Crystals that contain tin: effective electron mass, density and effective hole mass

This table gives the effective electron mass, density and effective hole mass of 11 crystals that contain tin as calculated with rev-vdW-DF2 in VASP 6.6.1.

```
crystal    structure  electron mass (mₑ)  density (g/cm³)  hole mass (mₑ)
SnS             Pnma               0.192            5.079           0.292
Sn8Se5S3          Cm               0.210            5.673           0.300
Sn2H2O          C2/m               0.690            5.015           0.304
Sn8Te5S3          Cm               0.176            5.848           0.319
CdSn3O4         P3m1               0.408            5.979           0.490
HfSn2SeS5       P3m1               0.473            5.199           0.551
GeSnO2        Cmc2_1               0.444            5.617           1.008
SnPb2I6         P3m1               0.338            5.700           1.027
SnPbO2        Cmc2_1               0.280            8.147           1.389
Ge3SnBr8       P-6m2               1.099            4.129           1.709
SrSnO2        P2_1/m               0.932            4.922           3.147
```

The density and the effective electron mass move mostly in opposite directions: a higher density usually goes with a smaller effective electron mass. The density of CdSn3O4 is higher than that of SnS, 5.979 g/cm³ compared with 5.079 g/cm³, and still its effective electron mass is larger: 0.408 mₑ for CdSn3O4, 0.192 mₑ for SnS.

Likewise, the density of SnPbO2 is higher than that of Sn8Te5S3, with 8.147 g/cm³ against 5.848 g/cm³, while the effective electron mass of SnPbO2 is larger, at 0.280 mₑ against 0.176 mₑ. With a density of 5.079 g/cm³ for SnS and 5.015 g/cm³ for Sn2H2O, the two crystals are almost alike in this respect, yet their effective electron mass differs markedly, 0.192 mₑ compared with 0.690 mₑ. The density spans from 4.129 g/cm³ for Ge3SnBr8 to 8.147 g/cm³ for SnPbO2.